Results for crystals with the cubic perovskite structure: maximum zone-centre phonon frequency without LO shift, lattice parameter a, longitudinal speed of sound and elastic constant C11

Below are maximum zone-centre phonon frequency without LO shift, lattice parameter a, longitudinal speed of sound and elastic constant C11 for 9 crystals with the cubic perovskite structure, as obtained from calculations with SevenNet-0 in SevenNet.

```json
[
  {"crystal": "CsTlI3", "max. phonon at Γ, no LO shift (cm⁻¹)": 88.39, "a (Å)": 6.2737, "longitudinal speed of sound (km/s)": 1.7, "C11 (GPa)": 17},
  {"crystal": "CsCdI3", "max. phonon at Γ, no LO shift (cm⁻¹)": 80.48, "a (Å)": 6.0409, "longitudinal speed of sound (km/s)": 2.6, "C11 (GPa)": 35},
  {"crystal": "CsNbSe3", "max. phonon at Γ, no LO shift (cm⁻¹)": 115.02, "a (Å)": 5.2129, "longitudinal speed of sound (km/s)": 4.0, "C11 (GPa)": 98},
  {"crystal": "RbCdF3", "max. phonon at Γ, no LO shift (cm⁻¹)": 357.49, "a (Å)": 4.5077, "longitudinal speed of sound (km/s)": 4.3, "C11 (GPa)": 99},
  {"crystal": "SrPbO3", "max. phonon at Γ, no LO shift (cm⁻¹)": 568.56, "a (Å)": 4.2896, "longitudinal speed of sound (km/s)": 5.0, "C11 (GPa)": 220},
  {"crystal": "LuCuO3", "max. phonon at Γ, no LO shift (cm⁻¹)": 783.78, "a (Å)": 3.7440, "longitudinal speed of sound (km/s)": 5.8, "C11 (GPa)": 354},
  {"crystal": "HfSnO3", "max. phonon at Γ, no LO shift (cm⁻¹)": 539.12, "a (Å)": 4.1438, "longitudinal speed of sound (km/s)": 5.8, "C11 (GPa)": 319},
  {"crystal": "TaZnO3", "max. phonon at Γ, no LO shift (cm⁻¹)": 508.49, "a (Å)": 3.9980, "longitudinal speed of sound (km/s)": 5.9, "C11 (GPa)": 339},
  {"crystal": "CaNbO3", "max. phonon at Γ, no LO shift (cm⁻¹)": 610.73, "a (Å)": 4.0480, "longitudinal speed of sound (km/s)": 7.5, "C11 (GPa)": 339}
]
```

The longitudinal speed of sound ranges from 1.7 km/s for CsTlI3 to 7.5 km/s for CaNbO3. Where the longitudinal speed of sound is higher, the elastic constant C11 is usually higher too.

Compared with LuCuO3, TaZnO3 has a higher longitudinal speed of sound (5.9 km/s against 5.8 km/s) but a lower elastic constant C11 (339 GPa against 354 GPa), contrary to the tendency. Averaged over the 3 entries that contain caesium, the longitudinal speed of sound is 2.8 km/s, compared with 5.7 km/s for the rest.